## Change in volume per atom, maximum atomic spin moment and maximum gap near the Fermi level computed for point defects in crystals that contain phosphorus

11 point defects in crystals that contain phosphorus were calculated with r2SCAN+rVV10 in the unnamed code. The table gives their change in volume per atom, maximum atomic spin moment and maximum gap near the Fermi level.

```
crystal    crystal structure                      defect  change in volume (%)  max. spin moment of an atom (μB)  max. gap near the Fermi level (eV)
SnPS3                     Pc                      25% Al                   2.4                             0.256                               0.972
RuP2                    Pnnm  Co-doped, cell of 24 atoms                  −1.1                             0.776                               0.263
GaP              zinc blende  Co-doped, cell of 54 atoms                  −0.6                             1.835                               0.491
Al2GaAsP2              I-4m2                      10% Pb                   2.7                             0.136                               1.138
AlInP2                 P-4m2  Pb-doped, cell of 32 atoms                   1.3                             0.094                               0.811
CdGeP2                 I-42d  Si-doped, cell of 32 atoms                   0.5                             0.239                               0.808
CuPN2                  I-42d  Ni-doped, cell of 64 atoms                  −0.1                             0.882                               1.277
Ga2InP3                I-4m2  Pb-doped, cell of 30 atoms                   1.5                             0.099                               0.956
InP              zinc blende  Fe-doped, cell of 32 atoms                  −1.6                             3.587                               0.560
BP                       R3m   O-doped, cell of 50 atoms                  −2.8                             0.034                               0.651
ZnSnP2                 I-42d  Ni-doped, cell of 40 atoms                  −2.3                             0.966                               0.732
```

A larger change in volume per atom tends to go with a larger maximum gap near the Fermi level in this set. The trend breaks for Co-doped RuP2 and O-doped BP. Although the change in volume per atom of Co-doped RuP2 is larger, at −1.1 % against −2.8 %, its maximum gap near the Fermi level of 0.263 eV is smaller than the 0.651 eV of O-doped BP. Co-doped GaP and Ni-doped ZnSnP2 also go against the tendency. The change in volume per atom of Co-doped GaP is larger, −0.6 % compared with −2.3 %, while the maximum gap near the Fermi level of Co-doped GaP is smaller, 0.491 eV compared with 0.732 eV for Ni-doped ZnSnP2.